### On the Fermi velocity, mean nearest-neighbour distance and maximum zone-centre phonon frequency without LO shift of crystals that contain copper

Collected below are the Fermi velocity, mean nearest-neighbour distance and maximum zone-centre phonon frequency without LO shift of 13 crystals that contain copper, obtained from LDA calculations carried out with GPAW.

<table>
<tr><th>crystal</th><th>structure</th><th>mean Fermi velocity (×10⁵ m/s)</th><th>mean nearest-neighbour distance (Å)</th><th>max. phonon at Γ, no LO shift (cm⁻¹)</th></tr>
<tr><td>Zr2Cu</td><td>I4/mmm</td><td>4.3</td><td>2.7861</td><td>220.0</td></tr>
<tr><td>MgCuPdSn</td><td>F-43m</td><td>11.2</td><td>2.7236</td><td>249.4</td></tr>
<tr><td>TiTaCu2</td><td>Heusler</td><td>2.2</td><td>2.6220</td><td>240.7</td></tr>
<tr><td>NbAlCu2</td><td>Heusler</td><td>3.0</td><td>2.5918</td><td>276.0</td></tr>
<tr><td>Ga2CuIr</td><td>Heusler</td><td>7.9</td><td>2.5847</td><td>193.4</td></tr>
<tr><td>Al2CuAg</td><td>P-6m2</td><td>8.2</td><td>2.5817</td><td>299.4</td></tr>
<tr><td>TiCu2Pt</td><td>Heusler</td><td>2.9</td><td>2.5584</td><td>252.2</td></tr>
<tr><td>TiAlCu</td><td>I4mm</td><td>3.0</td><td>2.5574</td><td>313.0</td></tr>
<tr><td>CuPd</td><td>CsCl type</td><td>3.1</td><td>2.5412</td><td>228.9</td></tr>
<tr><td>Li2CuAs</td><td>Heusler</td><td>5.9</td><td>2.5389</td><td>403.9</td></tr>
<tr><td>AlNiCu</td><td>Imm2</td><td>6.4</td><td>2.4558</td><td>319.9</td></tr>
<tr><td>Al2CoCu</td><td>P4/mmm</td><td>4.6</td><td>2.4541</td><td>374.2</td></tr>
<tr><td>GaCuS2</td><td>P4/mmm</td><td>7.3</td><td>2.4401</td><td>339.3</td></tr>
</table>

Of the crystals listed, MgCuPdSn has the highest Fermi velocity, at 11.2 ×10⁵ m/s, and TiTaCu2 the lowest, at 2.2 ×10⁵ m/s. Ordering the crystals by maximum zone-centre phonon frequency without LO shift does not bring any clear order into their values of Fermi velocity. Of the crystals listed, 3 contain titanium. Their mean Fermi velocity is 2.7 ×10⁵ m/s, against 6.2 ×10⁵ m/s for the remainder. A close match in maximum zone-centre phonon frequency without LO shift does not guarantee a similar Fermi velocity. For MgCuPdSn and TiCu2Pt, the maximum zone-centre phonon frequency without LO shift is 249.4 cm⁻¹ and 252.2 cm⁻¹, whereas the Fermi velocity is 11.2 ×10⁵ m/s and 2.9 ×10⁵ m/s.